# Project table of crystals that contain nickel with net spin moment per atom and Drude plasma energy

What follows are 10 crystals that contain nickel with their net spin moment per atom and Drude plasma energy. Every value comes from our own PBEsol calculations in VASP.

| crystal | structure | net moment per atom (μB) | Drude plasma energy (eV) |
|---|---|---|---|
| Ni3Pt | Cu3Au type | 0.587 | 6.6 |
| CoNiCu | P3m1 | 0.701 | 6.3 |
| FeNi3 | Cmmm | 1.127 | 6.2 |
| NiPt | Pmmn | 0.536 | 6.1 |
| NiCu | P4/mmm | 0.228 | 5.8 |
| NiCu | WC type | 0.063 | 5.5 |
| TiAlNiCu | P4mm | 0.075 | 5.0 |
| Al3CoNiIr | P4mm | 0.089 | 4.7 |
| NiCu2Pt | F-43m | 0.108 | 4.2 |
| NiRuGe | P4/nmm | 0.205 | 3.4 |

Where the net spin moment per atom is larger, the Drude plasma energy is usually higher too. An exception to watch for is NiRuGe. Its net spin moment per atom of 0.205 μB is above the 0.063 μB of NiCu (WC type), and still its Drude plasma energy (3.4 eV) is lower than that of NiCu (WC type) (5.5 eV). Of all the entries, FeNi3 has the largest net spin moment per atom, at 1.127 μB, and NiCu (WC type) has the smallest, at 0.063 μB.